### Crystals that contain nitrogen: density, band gap and maximum zone-centre phonon frequency without LO shift

Here we look at 10 crystals that contain nitrogen. For each one, PBEsol calculations in VASP gave the density, band gap and maximum zone-centre phonon frequency without LO shift shown in the table.

| crystal | structure | density (g/cm³) | band gap (eV) | max. phonon at Γ, no LO shift (cm⁻¹) |
|---|---|---|---|---|
| InN | rock salt | 8.5 | 0.0 | 276.83 |
| GaIn2SbN2 | Imm2 | 6.6 | 0.0 | 537.52 |
| TiVN2 | Pmm2 | 5.9 | 0.0 | 613.50 |
| YAlN2 | P-3m1 | 5.3 | 0.0 | 670.95 |
| ScAl2GaN4 | I-4 | 4.0 | 3.0 | 677.62 |
| Y2GaN3 | I4/mmm | 6.1 | 0.6 | 708.75 |
| Sn3N4 | Fd-3m | 7.4 | 0.5 | 715.36 |
| Al5GaAs2N4 | P31m | 4.1 | 0.2 | 719.43 |
| B3P2N | P3m1 | 3.1 | 0.7 | 979.24 |
| KSeCN | Pbcm | 2.7 | 3.5 | 2048.80 |

The maximum zone-centre phonon frequency without LO shift ranges from 276.83 cm⁻¹ for InN up to 2048.80 cm⁻¹ for KSeCN. In most cases a crystal with a larger band gap than another also has a higher maximum zone-centre phonon frequency without LO shift. Al5GaAs2N4 and ScAl2GaN4 break the rule: ScAl2GaN4 has a larger band gap (3.0 eV against 0.2 eV) and still a lower maximum zone-centre phonon frequency without LO shift (677.62 cm⁻¹ against 719.43 cm⁻¹).

Keep in mind that PBEsol usually gives band gaps below the measured values.